# Change in volume per atom, density of states near the Fermi level and distance to the site's neighbours for point defects in crystals that contain silver

Covered here: 15 point defects in crystals that contain silver, each with its change in volume per atom, density of states near the Fermi level and distance to the site's neighbours as calculated by r2SCAN in the unnamed code.

| crystal | crystal structure | defect | change in volume (%) | DOS within 0.4 eV of the Fermi level (states/eV per atom) | mean distance to neighbours (Å) |
|---|---|---|---|---|---|
| Al3Cu3Ag | R3m | 16.7% Sn | 6.752 | 0.3 | 3.14 |
| Al2CuAg | P-6m2 | 25% In | 4.343 | 0.3 | 2.91 |
| AlCd2AgTe4 | Pmm2 | I-doped, cell of 32 atoms | 1.559 | 0.1 | 3.13 |
| NaAg2 | P6/mmm | In-doped, cell of 27 atoms | 1.140 | 0.3 | 3.06 |
| Ni3Cu2AgSn2 | Cmmm | 25% Zn | 1.054 | 0.4 | 2.74 |
| In4CuAg | I422 | 25% Mg | 0.926 | 0.4 | 2.90 |
| Mg2ZnAg | Heusler | Cd-doped, cell of 32 atoms | 0.648 | 0.3 | 2.91 |
| CoCu2Ag | P3m1 | 25% Fe | 0.560 | 0.5 | 2.65 |
| AgPt3 | Cu3Au type | Pd-doped, cell of 32 atoms | -0.061 | 0.8 | 2.81 |
| InAg6Sn | P4/mmm | Hg-doped, cell of 32 atoms | -0.085 | 0.3 | 2.98 |
| BaMgAgGe2 | I-4m2 | Si-doped, cell of 25 atoms | -0.451 | 0.3 | 2.66 |
| CuAg2Pd3Sn2 | Pmm2 | 12.5% As | -0.579 | 0.4 | 2.84 |
| Ag5Pb2O6 | P-31m | 5.56% N | -0.604 | 0.1 | 2.17 |
| AgBF5 | P4/n | 5% O | -0.650 | 0.3 | 1.92 |
| Ag | fcc | 6.25% Pd | -1.034 | 0.3 | 2.88 |

As a rule, though not always, the entries with a larger distance to the site's neighbours also show a larger change in volume per atom. Consider Hg-doped InAg6Sn and Ni3Cu2AgSn2 with 25% Zn. Although the distance to the site's neighbours of Hg-doped InAg6Sn is larger (2.98 Å against 2.74 Å), its change in volume per atom is smaller: -0.085 % against 1.054 %. Also against the trend: Ag with 6.25% Pd has a larger distance to the site's neighbours than CoCu2Ag with 25% Fe (2.88 Å vs. 2.65 Å) but a smaller change in volume per atom (-1.034 % vs. 0.560 %).